Using VASP at the PBE level, I obtained the band gap and formation energy for 9 crystals that contain magnesium, as tabulated below.

\begin{tabular}{lrr}
\hline
crystal & band gap (eV) & formation energy (eV/atom) \\
\hline
CaMgF4 (Cmmm) & 6.67 & -3.6873 \\
MgZrO3 (C2/m) & 4.04 & -2.9673 \\
Mg3ZnO4 (Imma) & 2.37 & -2.3742 \\
Mg2SeS (Ima2) & 2.68 & -1.3277 \\
Mg3Zn2Be3S8 (C2/m) & 1.07 & -0.8394 \\
Mg3Hg3As2P (P-6) & 0.00 & -0.1458 \\
MgZn5As4 (P-42m) & 0.00 & -0.0585 \\
Lu2MgC2 (P-3m1) & 0.00 & -0.0442 \\
CaMg (R-3m) & 0.00 & 0.0560 \\
\hline
\end{tabular}

CaMg shows the highest formation energy in the table, 0.0560 eV/atom, while CaMgF4 shows the lowest, -3.6873 eV/atom. In general, the formation energy is lower where the band gap is larger, although the trend is not strict. Compare Mg2SeS and Mg3ZnO4. The band gap of Mg2SeS is larger (2.68 eV against 2.37 eV), but its formation energy is higher (-1.3277 eV/atom against -2.3742 eV/atom), contrary to the tendency. With PBE, calculated band gaps generally come out below the measured ones.